What follows is a table of band gap and Young's modulus for 12 crystals that contain antimony, all of it calculated with r2SCAN in the unnamed plane-wave code.

\begin{tabular}{lrrr}
\hline
crystal & structure & band gap (eV) & Young's modulus (GPa) \\
\hline
SbNO & I2\_12\_12\_1 & 1.59 & 29.79 \\
Sr2Ca2Sb2O & Imm2 & 1.25 & 72.89 \\
AlGaInSb3 & Cm & 0.68 & 73.74 \\
V2Fe2BiSb & P-4m2 & 0.57 & 135.27 \\
BaNa4SrCd2Sb4 & Pm & 0.52 & 39.38 \\
AlB2Sb3 & C222\_1 & 0.52 & 141.79 \\
Ga2SbP & P-4m2 & 0.49 & 107.24 \\
Ga4SbAsP2 & Pm & 0.33 & 115.90 \\
GaInSb2 & P-4m2 & 0.00 & 67.75 \\
Al2Ga2Sb2PN & P2 & 0.00 & 91.01 \\
BiSb7 & R3m & 0.00 & 52.11 \\
MgSn2Sb2 & R-3m & 0.00 & 63.58 \\
\hline
\end{tabular}

There is no obvious pattern connecting the Young's modulus with the band gap in this set. If I sort the table by Young's modulus, AlB2Sb3 comes out on top at 141.79 GPa and SbNO at the bottom at 29.79 GPa. Whether each of these crystals can be made is not something these calculations reveal, and some of them are known only on paper.